## Crystals that contain oxygen compared by band gaps

Using CP2K and PBEsol, I worked out the band gaps of 10 crystals that contain oxygen. The results are gathered in the table. The structures themselves come from an earlier relaxation with r2SCAN. No calculation lies behind the mean atomic mass. The formula fixes it.

```
crystal             mean atomic mass (u)  band gap (eV)
CaTi2PbO6 (Amm2)                      44          2.227
Sr2VO4 (I4/mmm)                       41          0.000
Ba2ScBiO6 (P4/mmm)                    62          0.000
SrHf2SnO6 (P4/mmm)                    66          3.000
Ca2SiO4 (P-3m1)                       25          4.097
In2CuGeO6 (P-6m2)                     46          0.000
ZrHfO4 (I4_1/a)                       56          4.287
VHO2 (Cmcm)                           21          0.000
Ga2O3 (R3m)                           37          1.904
Y4HfGe3O14 (R-3m)                     44          3.273
```

If I separate the 3 crystals that contain hafnium from the others, their mean band gap comes to 3.520 eV, compared with 1.175 eV. Knowing the band gap of a crystal in this table does not help much in guessing its mean atomic mass. Keep in mind that calculations of this sort leave open whether all of these crystals can be made, and some exist only on paper.